## Volume per atom, formation energy and band gap across crystals of space group P31m that contain sulfur

Calculations with PBE in VASP supplied the volume per atom, formation energy and band gap shown for the 13 crystals of space group P31m that contain sulfur in this table. No calculation lies behind the mean atomic mass, which is determined by the composition given in the formula. With PBE, calculated band gaps tend to fall below the measured values. PBE generally yields volumes a little above the measured ones, and correspondingly densities a little below them. The calculations leave open whether all of these crystals can be prepared, and some of them exist only as computed structures.

| crystal | volume per atom (Å³) | formation energy (eV/atom) | band gap (eV) | mean atomic mass (u) |
|---|---|---|---|---|
| Ca2Mg2CdCuS6 | 22.07 | -1.13 | 0.000 | 41.42 |
| Na2SO | 17.99 | -1.02 | 1.057 | 23.51 |
| Mg3Cd3SeS5 | 25.13 | -1.01 | 1.741 | 54.12 |
| Mg3Cd3Se5S | 27.66 | -0.95 | 1.332 | 69.76 |
| Mg3Cd3TeSe2S3 | 27.50 | -0.90 | 1.370 | 65.99 |
| Mg2Zn3CdSe3S3 | 23.82 | -0.87 | 1.321 | 57.52 |
| Zn5CdS6 | 21.08 | -0.77 | 1.831 | 52.64 |
| Mg3Cd3Te5S | 33.20 | -0.72 | 1.268 | 90.02 |
| ZnCd5S6 | 25.01 | -0.66 | 1.196 | 68.32 |
| Cd6TeSe2S3 | 28.89 | -0.58 | 0.505 | 88.02 |
| Zn6Te3SeS2 | 25.31 | -0.56 | 0.319 | 76.51 |
| Li4CS6O | 15.79 | -0.45 | 0.000 | 20.68 |
| Ge6Sn3Te3SeS5 | 25.40 | -0.21 | 0.442 | 78.55 |

Sorting the table by volume per atom shows the mean atomic mass changing in the same direction in most cases, if not in all. Compare Mg3Cd3Se5S with Ge6Sn3Te3SeS5. The former has the larger volume per atom, 27.66 Å³ against 25.40 Å³, but its mean atomic mass is lower, 69.76 u against 78.55 u. A similar exception holds for Mg3Cd3TeSe2S3 compared with Zn6Te3SeS2: with 27.50 Å³ against 25.31 Å³, Mg3Cd3TeSe2S3 has the larger volume per atom, but its mean atomic mass is lower, at 65.99 u as opposed to 76.51 u for Zn6Te3SeS2.